## Calculated densities of states near the Fermi level of crystals that contain gallium

Listed below are the densities of states near the Fermi level of 12 crystals that contain gallium. The numbers come from calculations with r2SCAN as the method and GPAW as the code. Lattice and atomic positions were taken from an earlier relaxation carried out with PBE. The mean atomic mass in the table is not a calculated result but follows directly from the formula.

```
crystal      structure  mean atomic mass (u)  DOS within 0.2 eV of the Fermi level (states/eV per atom)
Ga3Ni2           P-3m1                 65.31                                                      0.265
Ga2Pt           P4/mmm                111.51                                                      0.365
Al3GaCu2          Pmmm                 46.29                                                      0.297
Zn2GaNi3        P4/mmm                 62.76                                                      0.490
Ga2Co           P4/mmm                 66.13                                                      0.362
Ga2Pb      cubic Laves                115.55                                                      0.423
TiGa6W            C2/m                 81.26                                                      0.219
GaInAsN           P3m1                 68.37                                                      0.090
Ga2Cd3Pt3         Pmm2                132.74                                                      0.314
GaBi       zinc blende                139.35                                                      0.076
Hf2Ga           I4/mcm                142.23                                                      0.867
AlGaAsN           P3m1                 46.41                                                      0.121
```

For this set of crystals, knowing the density of states near the Fermi level says little about the mean atomic mass. Although Ga2Pt (0.365 states/eV per atom) and Ga2Co (0.362 states/eV per atom) hardly differ in density of states near the Fermi level, the mean atomic mass is 111.51 u for the first and 66.13 u for the second.